Surface energy and minimum direct gap calculated for films with (010) faces

The table contains 11 films with (010) faces together with their surface energy and minimum direct gap, which were calculated with PBE in GPAW.

\begin{tabular}{lrrrr}
\hline
crystal & crystal structure & film & surface energy (J/m²) & minimum direct gap (eV) \\
\hline
Sr2CuO3(010) & Immm & 8.0 Å & 0.87 & 0.6 \\
AlGa2Sb2As(010) & Imm2 & 4.3 Å & 0.41 & 1.1 \\
CuAgGeSe3(010) & Cm & 8.2 Å & 0.20 & 0.6 \\
Al2In3As4P(010) & Cm & 8.4 Å & 0.55 & 1.3 \\
Ag2S(010) & Cmcm & 14.8 Å & 0.13 & 1.2 \\
LiPbIO(010) & C2/m & 10.1 Å & 0.27 & 2.6 \\
BaGa2As2(010) & P2\_1/c & 5.1 Å & 0.58 & 1.0 \\
MgZn2CdTe4(010) & Cm & 9.0 Å & 0.23 & 1.8 \\
BaF2(010) & Pnma & 8.2 Å & 0.42 & 5.8 \\
SiGeO4(010) & P2\_1/c & 6.6 Å & 0.85 & 2.9 \\
CdSn2Te2Se(010) & P2\_1/m & 8.8 Å & 0.12 & 1.0 \\
\hline
\end{tabular}

Across the table, the minimum direct gap did not follow the surface energy in any clear way.